### Calculated values of Fermi velocity and volume per atom for crystals of space group P-6m2

Calculations with PBEsol, carried out in VASP 6.6.1, gave the Fermi velocity and volume per atom of 18 crystals of space group P-6m2 shown in the table.

```
crystal   mean Fermi velocity (×10⁵ m/s)  volume per atom (Å³)
CrBC                                3.46                   7.3
Co3Ru                               3.35                  11.2
GaCuO2                              2.80                  11.3
Co3Pd                               3.01                  11.6
TiNbCN                              5.16                  12.0
Co2GeP                              5.15                  12.3
Cu3Pt                               8.41                  12.6
V2PSe                               3.00                  13.9
CuPt3                               4.32                  14.3
Ta2SeS                              5.22                  16.1
Ni2TeSe                             4.45                  16.3
Mn2SbAs                             3.23                  16.9
MnZnS2                              2.21                  19.4
MnZnSe2                             2.83                  22.6
CaMgSi                              5.85                  22.8
ZnCdAsCl                            4.06                  24.3
LaGaIn                              4.97                  25.7
MnZnTe2                             2.70                  28.0
```

The Fermi velocity and the volume per atom did not show any consistent trend with respect to each other in this set. The Fermi velocity showed no steady trend down the group, as the series MnZnS2 2.21 ×10⁵ m/s, MnZnSe2 2.83 ×10⁵ m/s, MnZnTe2 2.70 ×10⁵ m/s illustrates.